**Shear modulus, elastic constant C11 and elastic constant C33 of crystals of four elements**

What follows are the calculated shear modulus, elastic constant C11 and elastic constant C33 of 12 crystals of four elements. The method was MACE-MPA-0, and the program was MACE 0.3.16.

| crystal | structure | shear modulus (GPa) | C11 (GPa) | C33 (GPa) |
|---|---|---|---|---|
| Zr2Hf3CN4 | R3m | 150 | 459 | 430.8 |
| FeCoNi5Pd | P4/mmm | 100 | 296 | 298.3 |
| Zr2NbW3N6 | P3m1 | 47 | 355 | 259.9 |
| LiAlPb2O6 | P-31m | 61 | 244 | 228.1 |
| Hf3Ru3BiAs2 | P3 | 60 | 263 | 216.1 |
| Al2Ga4As5N | P3m1 | 27 | 109 | 134.2 |
| Ca2CuAsO4 | P4/mmm | 44 | 231 | 129.0 |
| KBa3Ru2O9 | P6_3/mmc | 30 | 106 | 107.0 |
| LiAgBi2O6 | R32 | 33 | 160 | 103.5 |
| Ba3CaAs2O | P4/mmm | 11 | 41 | 93.7 |
| ZrTi2Pb3O9 | P4mm | 23 | 165 | 45.0 |
| Cs2InAuI6 | P4/mmm | 8 | 39 | 19.4 |

Zr2Hf3CN4 has the highest elastic constant C11 in the table. The lowest belongs to Cs2InAuI6. As a rule, the shear modulus is higher where the elastic constant C11 is higher.

The tendency does not hold for Zr2NbW3N6 and LiAlPb2O6. Of the two, Zr2NbW3N6 has the higher elastic constant C11, at 355 GPa compared with 244 GPa. But its shear modulus of 47 GPa is lower than the 61 GPa of LiAlPb2O6. ZrTi2Pb3O9 and KBa3Ru2O9 likewise do not fit. The elastic constant C11 of ZrTi2Pb3O9 (165 GPa) is higher than that of KBa3Ru2O9 (106 GPa). The shear modulus of ZrTi2Pb3O9 (23 GPa) is nevertheless lower than that of KBa3Ru2O9 (30 GPa). Split the table in two. The 3 crystals that contain zirconium average 326 GPa in elastic constant C11, and the remaining ones average 165 GPa.